Using SIESTA with PBE, we calculated the density, effective hole mass, effective electron mass and mean nearest-neighbour distance of 7 crystals of space group Cmc2_1. Here are the numbers.

\begin{tabular}{lrrrr}
\hline
crystal & density (g/cm³) & hole mass (mₑ) & electron mass (mₑ) & mean nearest-neighbour distance (Å) \\
\hline
LaTaN2F2 & 7.11 & 1.6 & 1.38 & 2.10 \\
Cs2S3 & 3.44 & 3.3 & 0.65 & 2.65 \\
Rb2S3 & 2.86 & 2.9 & 0.62 & 2.60 \\
K2S3 & 2.09 & 2.5 & 0.58 & 2.55 \\
Li2SiO3 & 2.44 & 2.5 & 0.54 & 1.75 \\
B3P2N & 3.08 & 0.6 & 0.37 & 1.72 \\
MgZn2O3 & 4.56 & 0.8 & 0.23 & 2.00 \\
\hline
\end{tabular}

There is a tendency for a larger mean nearest-neighbour distance to come with a larger effective hole mass, with some exceptions. The trend does not hold for LaTaN2F2 and Li2SiO3. The mean nearest-neighbour distance is 2.10 Å for LaTaN2F2 and 1.75 Å for Li2SiO3, while the effective hole mass is 1.6 mₑ for LaTaN2F2, which is smaller than the 2.5 mₑ of Li2SiO3. For the series K2S3 2.55 Å, Rb2S3 2.60 Å, Cs2S3 2.65 Å, replacing the element with the next one down the group raises the mean nearest-neighbour distance every time. A good pair to compare is Li2SiO3 and B3P2N. Their mean nearest-neighbour distances are close, at 1.75 Å and 1.72 Å, while their effective hole masses are well apart, at 2.5 mₑ and 0.6 mₑ. Looking at the mean nearest-neighbour distance, Cs2S3 comes out on top with 2.65 Å, and B3P2N comes last with 1.72 Å.